The density and volume per atom of crystals that contain tin

My calculations with SG4 in VASP 6.6.1 gave the density and volume per atom of the 16 crystals that contain tin shown in the table. I did not calculate the mean atomic mass, since it can be worked out from the chemical formula alone.

| crystal | structure | density (g/cm³) | mean atomic mass (u) | volume per atom (Å³) |
|---|---|---|---|---|
| Si2SnO6 | C222 | 3.07 | 30 | 16.287 |
| SnO2 | P6_222 | 3.66 | 50 | 22.791 |
| TiSnO4 | I-4m2 | 5.03 | 38 | 12.694 |
| Cu2ZnSnSe4 | I-4 | 5.75 | 78 | 22.637 |
| SnO2 | I4_1/amd | 6.05 | 50 | 13.786 |
| SnO2 | Pbca | 6.54 | 50 | 12.763 |
| SnTe | rock salt | 6.71 | 123 | 30.476 |
| SnO2 | rutile | 6.83 | 50 | 12.205 |
| SnPbTe2 | P4/mmm | 7.58 | 145 | 31.816 |
| PtSnTe4 | P2/m | 8.61 | 137 | 26.485 |
| In2Ni3Sn | P6/mmm | 8.67 | 87 | 16.746 |
| PdSn | NiAs type | 9.49 | 113 | 19.694 |
| Pt3SnTe8 | P-3m1 | 9.51 | 144 | 25.088 |
| RhSn | NiAs type | 9.83 | 111 | 18.723 |
| AuSn | NiAs type | 11.70 | 158 | 22.393 |
| AuSn | rock salt | 11.74 | 158 | 22.331 |

Of all the crystals in the table, SnPbTe2 has the largest volume per atom (31.816 Å³) and SnO2 (rutile) the smallest (12.205 Å³). As far as I can see, the volume per atom tends to be larger where the mean atomic mass is higher, with some exceptions. An example that breaks the pattern is RhSn compared with SnO2 (P6_222). Its mean atomic mass (111 u) is higher than that of SnO2 (P6_222) (50 u), and still its volume per atom (18.723 Å³) is smaller than the 22.791 Å³ of SnO2 (P6_222). The comparison of AuSn (NiAs type) with SnTe breaks the tendency too: AuSn (NiAs type) has a higher mean atomic mass, 158 u rather than 123 u, but a volume per atom that is smaller, 22.393 Å³ rather than 30.476 Å³. The 4 crystals that contain tellurium have a mean volume per atom of 28.466 Å³, while the others have a mean of 17.754 Å³.